This section collects maximum zone-centre phonon frequency without LO shift, minimum optical phonon frequency and density for 10 crystals that contain lead. The values are results of PET-OMAD-S calculations carried out with UPET. Unlike the other columns, the mean atomic mass is taken from the formula and not from the calculations.

| crystal | structure | max. phonon at Γ, no LO shift (cm⁻¹) | min. optical phonon at Γ (cm⁻¹) | density (g/cm³) | mean atomic mass (u) |
|---|---|---|---|---|---|
| VInPb2O6 | P4/mmm | 791.55 | -407 | 8.70 | 67.6 |
| HgPb2H6 | I4/mmm | 1279.98 | -516 | 9.43 | 69.0 |
| SiSnPb2P4 | I-4 | 462.97 | 26 | 5.82 | 85.6 |
| V3Pb | Pm-3n | 230.30 | 54 | 9.80 | 90.0 |
| Hf3Pb3N8 | Imm2 | 735.47 | 36 | 10.63 | 90.7 |
| Ge2PbC | P-6m2 | 615.71 | 34 | 7.33 | 91.1 |
| CsLiPb2Br6 | P4/mmm | 165.48 | -160 | 4.29 | 103.4 |
| CdPb2SeS2 | P3m1 | 227.08 | 47 | 7.58 | 111.7 |
| HgPb3Se4 | R3m | 174.99 | -25 | 6.73 | 142.3 |
| Pt6Si2Pb | P-62m | 364.82 | -94 | 16.66 | 159.3 |

When the crystals are compared pairwise, the one with the higher maximum zone-centre phonon frequency without LO shift mostly has the lower mean atomic mass. An exception is found in Pt6Si2Pb and CsLiPb2Br6. The maximum zone-centre phonon frequency without LO shift is 364.82 cm⁻¹ for Pt6Si2Pb and 165.48 cm⁻¹ for CsLiPb2Br6, so Pt6Si2Pb has the higher maximum zone-centre phonon frequency without LO shift, while its mean atomic mass, 159.3 u, is higher than that of CsLiPb2Br6, 103.4 u. The highest maximum zone-centre phonon frequency without LO shift in the table belongs to HgPb2H6, at 1279.98 cm⁻¹, and the lowest to CsLiPb2Br6, at 165.48 cm⁻¹. The phonon frequencies below include a sign convention that is worth keeping in mind. An imaginary frequency is written as a negative number, and it shows that the structure is not stable in this form.